# Worked example: lattice parameter a and formation energy of crystals of space group P-42m that contain nitrogen

We begin with a table of 9 crystals of space group P-42m that contain nitrogen, giving the lattice parameter a and formation energy of each as calculated with PBE in the program CP2K 2026.2.

```
crystal    a (Å)  formation energy (eV/atom)
AlGa2SbN4  4.766                     -0.1220
YGa2InN4   4.828                     -0.4964
Al2GaInN4  4.609                     -0.7548
YAl2InN4   4.724                     -0.9346
ScAl2InN4  4.629                     -1.0417
ScAl2BN4   4.415                     -1.0849
ScAl2GaN4  4.545                     -1.1892
YScAl2N4   4.738                     -1.3402
Y2ScAlN4   5.014                     -1.3614
```

The largest lattice parameter a in the table belongs to Y2ScAlN4, at 5.014 Å, and the smallest to ScAl2BN4, at 4.415 Å. The formation energy does not follow the lattice parameter a in any obvious way here. Splitting the table, the mean lattice parameter a is 4.826 Å for the 4 crystals that contain yttrium and 4.593 Å for the remaining ones.